The table below lists the minimum direct gap, formation energy, mean nearest-neighbour distance and density of 11 crystals that contain sodium, which I calculated with r2SCAN in the unnamed code. Calculations of this kind leave open whether all these crystals can be made. Some of them exist only on paper.

| crystal | structure | minimum direct gap (eV) | formation energy (eV/atom) | mean nearest-neighbour distance (Å) | density (g/cm³) |
|---|---|---|---|---|---|
| NaSrIn3P4 | P-43m | 0.64 | −0.431 | 2.6556 | 3.857 |
| Na2SrCdSb2 | Pmc2_1 | 0.64 | −0.771 | 3.0949 | 4.582 |
| NaLiSe2 | P6_3/mmc | 0.87 | −0.967 | 2.6808 | 3.499 |
| NaGa2AgTe4 | I-4 | 1.19 | −0.508 | 2.7023 | 4.998 |
| NaZnP | P4/nmm | 1.21 | −0.529 | 2.6468 | 3.555 |
| NaLiO2 | P3m1 | 2.55 | −1.276 | 1.8893 | 2.494 |
| BaNa2SiSe4 | I-42m | 2.67 | −1.378 | 2.5579 | 3.890 |
| NaLaTa2O7 | I-4m2 | 3.10 | −3.179 | 2.0337 | 6.537 |
| NaLiNbSbO6 | R3 | 3.71 | −2.258 | 1.9954 | 5.082 |
| Na2ClF | P4/mmm | 6.13 | −2.376 | 2.6002 | 2.336 |
| NaLiCl2 | R-3m | 6.43 | −2.071 | 2.6495 | 2.165 |

Sorting by formation energy roughly reverses the order by minimum direct gap, since higher formation energies tend to come with smaller minimum direct gaps. I note NaLiCl2 against NaLaTa2O7 as an exception: the formation energy is −2.071 eV/atom vs. −3.179 eV/atom, so the formation energy of NaLiCl2 is higher, while its minimum direct gap, 6.43 eV, is larger than the 3.10 eV I get for NaLaTa2O7. Likewise, NaGa2AgTe4 does not follow the trend when set against Na2SrCdSb2: with −0.508 eV/atom its formation energy is higher than the −0.771 eV/atom of Na2SrCdSb2, and still its minimum direct gap is larger (1.19 eV vs. 0.64 eV).